Calculated minimum optical phonon frequency, bulk modulus and Poisson's ratio for crystals that contain selenium

The table lists the minimum optical phonon frequency, bulk modulus and Poisson's ratio of 15 crystals that contain selenium, calculated with PBEsol in GPAW.

```
crystal      structure  min. optical phonon at Γ (cm⁻¹)  bulk modulus (GPa)  Poisson's ratio
RuSe2             Pnnm                              126              149.53             0.25
BeCdSeS            R3m                               64               67.00             0.32
Be4Te3Se         P-4m2                               76               64.49             0.23
MgCuSe2          P-6m2                               52               62.95             0.40
BeCd2Se3         I-4m2                               39               59.88             0.34
Mg2Hg2SeS3        P3m1                               22               55.82             0.38
MgZnCdSe3         P3m1                               38               53.98             0.35
Zn3Te2Se          P3m1                               39               53.29             0.29
Hg4TeSe3          Pmm2                               18               48.63             0.37
Ge4TeSe3           R3m                               54               47.67             0.23
Cd3Te2Se          Imm2                               36               45.38             0.35
RbInSe2           R-3m                               65               39.56             0.29
NaLiCu2Se2        P4mm                               64               37.29             0.28
LiInSeS     I2_12_12_1                               70               36.97             0.33
Na2MgSe2          Ibam                               17               26.34             0.33
```

The highest minimum optical phonon frequency was found for RuSe2, at 126 cm⁻¹. The lowest minimum optical phonon frequency belonged to Na2MgSe2, at 17 cm⁻¹. As a tendency, the Poisson's ratio was lower for crystals with a higher minimum optical phonon frequency. One exception was MgCuSe2: its minimum optical phonon frequency was higher than that of Na2MgSe2 (52 cm⁻¹ against 17 cm⁻¹), yet its Poisson's ratio was higher (0.40 against 0.33). The 4 crystals that contain magnesium had a mean minimum optical phonon frequency of 32 cm⁻¹, the others one of 59 cm⁻¹.